Crystals of space group P4mm that contain oxygen: density, lattice parameter a and band gap

This table covers 6 crystals of space group P4mm that contain oxygen. Its columns hold the density, lattice parameter a and band gap, which we obtain from rev-vdW-DF2 calculations in CP2K.

```
crystal    density (g/cm³)  a (Å)  band gap (eV)
CuSnO2                 5.5  3.874          0.000
CdSn3O4                5.8  3.987          0.794
BaTiO3                 5.9  3.999          1.720
SrTiO3                 5.0  3.926          1.783
CaTiO3                 3.8  3.844          2.052
ZrTiPb2O6              7.7  5.697          2.526
```

- We find the highest density for ZrTiPb2O6, at 7.7 g/cm³, and the lowest density for CaTiO3, at 3.8 g/cm³.
- Crystals with a higher density mostly have a larger lattice parameter a as well.
- Compare CuSnO2 and SrTiO3. The density of CuSnO2 is higher, 5.5 g/cm³ against 5.0 g/cm³, but its lattice parameter a is smaller: 3.874 Å against 3.926 Å.
- Going down the group in CaTiO3 3.8 g/cm³, SrTiO3 5.0 g/cm³, BaTiO3 5.9 g/cm³, the density increases every time.